# Table of mean nearest-neighbour distance and density for crystals that contain hafnium

The mean nearest-neighbour distance and density in this table were calculated for 8 crystals that contain hafnium with r2SCAN. The calculations were run in the unnamed code. The mean atomic mass is included for comparison. It follows from the formula and was not calculated.

```
crystal            mean nearest-neighbour distance (Å)  density (g/cm³)  mean atomic mass (u)
HfSn3S8 (R-3m)                                   2.571            4.627                    66
ZrHf3Si4S4 (I4mm)                                2.597            7.160                    72
HfNbSi2 (Immm)                                   2.638            8.208                    82
HfSnS4 (Imma)                                    2.554            4.993                    71
HfMoSi2C4 (P3m1)                                 1.942            6.371                    47
HfGeO4 (I4_1/amd)                                1.804            7.515                    53
Hf2CO (R3m)                                      2.098           10.463                    96
HfCoF6 (Fm-3m)                                   2.001            4.512                    44
```

Hf2CO shows the highest density in the table (10.463 g/cm³), while the lowest belongs to HfCoF6 (4.512 g/cm³). In general, the density tends to be higher where the mean atomic mass is higher, though not in every case. Not every pair follows the pattern. For HfSn3S8 and HfMoSi2C4, the mean atomic masses are 66 u and 47 u, so HfSn3S8 has the higher mean atomic mass, yet the densities are 4.627 g/cm³ and 6.371 g/cm³, and the density of HfSn3S8 is the lower one. The lower density of HfSn3S8 compared with HfMoSi2C4 comes from its volume per atom, 23.7 Å³ against 12.3 Å³. This outweighs the heavier atoms of HfSn3S8, since density is simply mean atomic mass over volume per atom. HfSnS4 and HfGeO4 form a further exception. The mean atomic mass of HfSnS4 is higher (71 u versus 53 u), while its density (4.993 g/cm³) is lower than that of HfGeO4 (7.515 g/cm³). Each atom of HfSnS4 takes up more room than one of HfGeO4 (23.6 Å³ against 11.6 Å³). Because density is mean atomic mass over volume per atom, this explains why HfSnS4 is less dense despite its heavier atoms. Averaged over the 3 crystals that contain sulfur, the density is 5.593 g/cm³, compared with 7.414 g/cm³ for the rest.